The table below lists the minimum direct gaps of 9 crystals that contain sulfur, which I calculated with r2SCAN+D3(BJ) in the unnamed plane-wave code. All calculations used structures that had previously been relaxed with PBE+D3(BJ). The column with the mean atomic mass is determined by the formula of each crystal rather than by the calculations.

```
crystal	structure	minimum direct gap (eV)	mean atomic mass (u)
WTeS	Cm	1.508	114.5
WMoSe2S2	Cm	1.565	83.6
Zr5Se3S7	P3m1	0.911	61.2
Hf2Se3S3	Pm	0.561	86.3
SnS2	P6_3mc	1.747	60.9
WSeS	Cm	1.539	98.3
MoSeS	Cm	1.283	69.0
ZrHfSn2S8	Pm	1.460	63.6
Ga3InSe2S2	P3m1	1.403	68.3
```

In this set, the minimum direct gap is largest for SnS2 and smallest for Hf2Se3S3. In this table I see no clear relation between the minimum direct gap and the mean atomic mass. Separating the 6 crystals that contain selenium from the rest gives mean minimum direct gaps of 1.210 eV and 1.572 eV, respectively. Some of the crystals considered here exist only on paper, and these calculations do not establish whether they can be made.